The table below lists the maximum shift of a host atom and maximum gap near the Fermi level of 16 point defects in crystals that contain chlorine, calculated with PBEsol in VASP.

```
crystal      crystal structure                                      defect  max. shift of a host atom (Å)  max. gap near the Fermi level (eV)
YClO                    P4/nmm                 Y vacancy, cell of 23 atoms                          0.163                               4.292
CdBiClO2                     –         Cd vacancy, sheet, cell of 19 atoms                          1.827                               2.292
Rb2PtCl6                 Fm-3m                Cl vacancy, cell of 35 atoms                          0.157                               0.561
Cs2MnCl4                I4/mmm            O interstitial, cell of 29 atoms                          0.757                               1.584
Mg4AsBr3Cl2              P-62m         Cl-on-Br antisite, cell of 30 atoms                          0.123                               1.981
BaCSNCl                 P2_1/m           C-on-N antisite, cell of 30 atoms                          0.230                               3.180
KCdCl3        cubic perovskite                Cd vacancy, cell of 39 atoms                          0.321                               2.375
CsNiCl3               P6_3/mmc           Cs interstitial, cell of 31 atoms                          1.211                               0.310
K4ICl3                   Pm-3m  K vacancy (next to 6 Cl), cell of 31 atoms                          0.203                               4.774
Li3Ag3BrCl5               P3m1  Li vacancy (site 1 of 3), cell of 35 atoms                          0.183                               1.551
CrH12IN4Cl2               C2/m                Cl vacancy, cell of 39 atoms                          0.385                               0.874
KNa4Cl5                   Immm            H interstitial, cell of 31 atoms                          0.128                               1.866
CsTlICl                   P4mm                Cs vacancy, cell of 31 atoms                          0.254                               2.417
K2BrCl                    R-3m           Cu interstitial, cell of 29 atoms                          0.308                               2.553
Li3ClO                   Pm-3m                 O vacancy, cell of 39 atoms                          0.065                               2.806
CaH2CClO3                 C2/m                 C vacancy, cell of 31 atoms                          1.242                               2.418
```

In this table, the maximum gap near the Fermi level and the maximum shift of a host atom show no clear relation. The maximum shift of a host atom ranges from 0.065 Å for the O vacancy in Li3ClO to 1.827 Å for the Cd vacancy in CdBiClO2. A close maximum gap near the Fermi level does not mean a close maximum shift of a host atom. For the Cs vacancy in CsTlICl, the maximum gap near the Fermi level is 2.417 eV and the maximum shift of a host atom 0.254 Å, for the C vacancy in CaH2CClO3 the maximum gap near the Fermi level is 2.418 eV and the maximum shift of a host atom 1.242 Å. Among the crystals in the table, 4 contain oxygen. Their mean maximum shift of a host atom is 0.824 Å, compared with 0.355 Å for all others.